# Calculated band gap, lattice parameter b, lattice parameter a and formation energy for crystals of space group P-1 that contain oxygen

SIESTA was used to calculate the band gap, lattice parameter b, lattice parameter a and formation energy of 10 crystals of space group P-1 that contain oxygen with PBEsol, and the results were entered in the table.

| crystal | band gap (eV) | b (Å) | a (Å) | formation energy (eV/atom) |
|---|---|---|---|---|
| MgSn3O4 | 0.958 | 6.03 | 5.9592 | -1.5511 |
| ZnSn3O4 | 0.837 | 5.99 | 5.9371 | -1.2489 |
| Sr5Sb3O12 | 0.000 | 5.98 | 5.8517 | -2.3189 |
| Sr5Sb2PO12 | 0.000 | 5.78 | 5.7050 | -2.3091 |
| MgWH2O5 | 4.530 | 5.81 | 5.6616 | -2.0350 |
| MgMoH2O5 | 3.813 | 5.78 | 5.6414 | -1.9635 |
| WMoO6 | 1.569 | 5.25 | 5.1428 | -2.1351 |
| HfSiSn2O8 | 2.139 | 4.99 | 4.9548 | -2.3045 |
| HfSiGeSnO8 | 1.747 | 5.48 | 4.6030 | -2.3217 |
| HfSi2SnO8 | 2.364 | 5.28 | 4.5727 | -2.6123 |

The lattice parameter a ranged from 4.5727 Å for HfSi2SnO8 to 5.9592 Å for MgSn3O4. Crystals with a larger lattice parameter b tended to have a larger lattice parameter a as well. Not every crystal followed this tendency. HfSiGeSnO8, with a lattice parameter b of 5.48 Å, had a larger lattice parameter b than WMoO6 (5.25 Å), yet its lattice parameter a of 4.6030 Å was smaller than the 5.1428 Å of WMoO6. Averaged over the 3 crystals that contain silicon, the lattice parameter a was 4.7102 Å, and over the rest 5.6998 Å.

Calculations with PBEsol usually underestimate band gaps compared with measurement, so the values here were expected to be too small.